The table below lists the maximum shift of a host atom, maximum atomic spin moment, maximum gap near the Fermi level and outward shift of the neighbours of 6 point defects in crystals that contain bromine, calculated with PBE+D3(BJ) in VASP 6.6.1.

\begin{tabular}{lrrrrrr}
\hline
crystal & crystal structure & defect & max. shift of a host atom (Å) & max. spin moment of an atom (μB) & max. gap near the Fermi level (eV) & mean outward shift of neighbours (Å) \\
\hline
Mg2BrCl3 & P3m1 & Cl vacancy (site 3 of 3), cell of 23 atoms & 0.04 & 0.033 & 2.22 & -0.039 \\
SbSBr & Pnma & Sb vacancy, cell of 23 atoms & 2.22 & 0.144 & 0.83 & -0.525 \\
SnPb2I4Br2 & P3m1 & Pb vacancy (next to 3 Br and 3 I), cell of 35 atoms & 0.27 & 0.204 & 1.96 & -0.071 \\
MgBr2 & CdI2 type & Mg vacancy, −0.5\% biaxial strain in the (0001) plane, cell of 26 atoms & 0.05 & 0.214 & 4.27 & 0.044 \\
AgSbBr4 & P2/m & Ag vacancy, cell of 23 atoms & 0.18 & 0.215 & 1.44 & 0.004 \\
BiSBr & Pnma & S-on-Br antisite, cell of 24 atoms & 0.10 & 0.410 & 1.38 & -0.085 \\
\hline
\end{tabular}

As a rule, though with some exceptions, the crystals with the larger outward shifts of the neighbours also have the larger maximum gaps near the Fermi level. The Ag vacancy in AgSbBr4 goes against this trend. Its outward shift of the neighbours is larger than that of the Cl vacancy in Mg2BrCl3, 0.004 Å against -0.039 Å. Yet its maximum gap near the Fermi level is smaller, 1.44 eV against 2.22 eV.